Mean nearest-neighbour distance and net spin moment per atom of crystals of two elements

The table below lists the mean nearest-neighbour distance and net spin moment per atom of 13 crystals of two elements, calculated with PBEsol in VASP. The mean atomic mass in the table is not a result of the calculations but follows directly from the formula.

| crystal | structure | mean atomic mass (u) | mean nearest-neighbour distance (Å) | net moment per atom (μB) |
|---|---|---|---|---|
| Ru3Sn2 | R-3m | 108.13 | 2.6825 | 0.186 |
| GdPt2 | cubic Laves | 182.47 | 2.8464 | 0.000 |
| CoRu | Pmm2 | 80.00 | 2.4848 | 0.231 |
| VSe | rock salt | 64.96 | 2.6018 | 1.359 |
| Fe3Sn | P6_3/mmc | 71.56 | 2.4981 | 1.641 |
| MnNi3 | P4/mmm | 57.75 | 2.4214 | 0.745 |
| Gd2O3 | P-3m1 | 72.50 | 2.2990 | 2.800 |
| Ti3Ag5 | P4/mmm | 85.37 | 2.7881 | 0.198 |
| MnS | Cmc2_1 | 43.50 | 2.3155 | 0.000 |
| GdC | rock salt | 84.63 | 2.5384 | 3.441 |
| MnTe | Cmcm | 91.27 | 2.7521 | 0.000 |
| Co5Cu3 | Fmm2 | 60.66 | 2.4529 | 1.009 |
| FeCo3 | Fm-3m | 58.16 | 2.4062 | 1.941 |

Of all entries, GdPt2 has the largest mean nearest-neighbour distance, at 2.8464 Å, while Gd2O3 has the smallest mean nearest-neighbour distance, at 2.2990 Å. A larger mean nearest-neighbour distance mostly goes together with a higher mean atomic mass in this table. Exceptions exist, such as VSe compared with CoRu. The mean nearest-neighbour distance of VSe (2.6018 Å) is larger than that of CoRu (2.4848 Å), but its mean atomic mass (64.96 u) is lower than 80.00 u. The same is seen when MnNi3 is compared with Gd2O3. Although the mean nearest-neighbour distance of MnNi3 is larger (2.4214 Å vs. 2.2990 Å), the mean atomic mass of MnNi3 is lower, at 57.75 u compared with 72.50 u for Gd2O3.